Using GPAW, PBE0@PBE calculations were carried out for 12 sheets that contain oxygen. The table holds their calculated band gap, ionisation energy and electron affinity. All structures were taken from prior relaxations with PBE+D3(BJ).

| crystal | form | band gap (eV) | ionisation energy (eV) | electron affinity (eV) |
|---|---|---|---|---|
| YIO | 2 layers | 5.28 | 7.272 | 2.00 |
| LiIO4 | 3 layers | 4.78 | 10.376 | 5.60 |
| CdMoTeO6 | single layer | 5.46 | 9.321 | 3.86 |
| SnO | single layer | 4.06 | 6.398 | 2.34 |
| PtO2 | 4 layers | 3.64 | 8.501 | 4.86 |
| IO3 | 2 layers | 4.06 | 9.604 | 5.54 |
| Mg2H2O3 | 2 layers | 5.00 | 5.530 | 0.53 |
| CdBiClO2 | 2 layers | 4.82 | 8.320 | 3.50 |
| AlOF | 3 layers | 8.11 | 9.647 | 1.54 |
| ZrMo2O8 | 2 layers | 5.68 | 10.376 | 4.70 |
| Na2SnH6O6 | 2 layers | 6.21 | 7.624 | 1.41 |
| SnPbO2 | 2 layers | 2.49 | 4.237 | 1.75 |

A larger electron affinity tended to go with a higher ionisation energy. An exception appeared between CdBiClO2 and AlOF. The electron affinity was 3.50 eV for CdBiClO2 and 1.54 eV for AlOF, but the ionisation energy was 8.320 eV and 9.647 eV, so the ionisation energy of CdBiClO2 was lower.

A further departure was recorded for SnO relative to Na2SnH6O6. Its electron affinity was larger (2.34 eV against 1.41 eV), and its ionisation energy was nevertheless lower (6.398 eV against 7.624 eV). The 3 crystals that contain tin had a mean electron affinity of 1.83 eV. The others had a mean of 3.57 eV. The electron affinity was largest for LiIO4, with 5.60 eV, and smallest for Mg2H2O3, with 0.53 eV.